Computed bulk modulus, shear modulus and mean nearest-neighbour distance of selected crystals that contain nickel

The calculations used PET-OMAD-S as implemented in UPET. They were carried out for 14 crystals that contain nickel. The table gives the resulting bulk modulus, shear modulus and mean nearest-neighbour distance.

| crystal | structure | bulk modulus (GPa) | shear modulus (GPa) | mean nearest-neighbour distance (Å) |
|---|---|---|---|---|
| NiIrRu2 | P-6m2 | 302.6 | 146 | 2.572 |
| NiPtRu2 | P-6m2 | 284.5 | 109 | 2.567 |
| ZrNiSi | Pnma | 160.3 | 95 | 2.460 |
| InNi3N | Pm-3m | 194.0 | 69 | 2.068 |
| Ni3IrSi8 | Pm-3m | 161.2 | 57 | 2.352 |
| ScNi2Sn | Heusler | 133.5 | 55 | 2.673 |
| Al2InNi3 | P-3m1 | 141.8 | 53 | 2.462 |
| HfAlNi2 | Heusler | 158.8 | 47 | 2.609 |
| Al2NiCu | Heusler | 140.3 | 46 | 2.514 |
| Sc2AlNi3 | P-3m1 | 124.4 | 44 | 2.580 |
| HfGaNi2 | Heusler | 161.9 | 36 | 2.600 |
| MgInNi2 | Heusler | 114.4 | 34 | 2.642 |
| Y3Al4Ni | Im-3m | 69.2 | 30 | 2.976 |
| NiGe | CsCl type | 140.2 | 2 | 2.542 |

Sorted by shear modulus, the table starts with NiGe at 2 GPa. It ends with NiIrRu2 at 146 GPa. The table shows a tendency. A higher shear modulus usually comes with a higher bulk modulus. ScNi2Sn does not fit this pattern when set beside HfGaNi2. Its shear modulus is higher, 55 GPa against 36 GPa. Its bulk modulus is lower, 133.5 GPa against 161.9 GPa.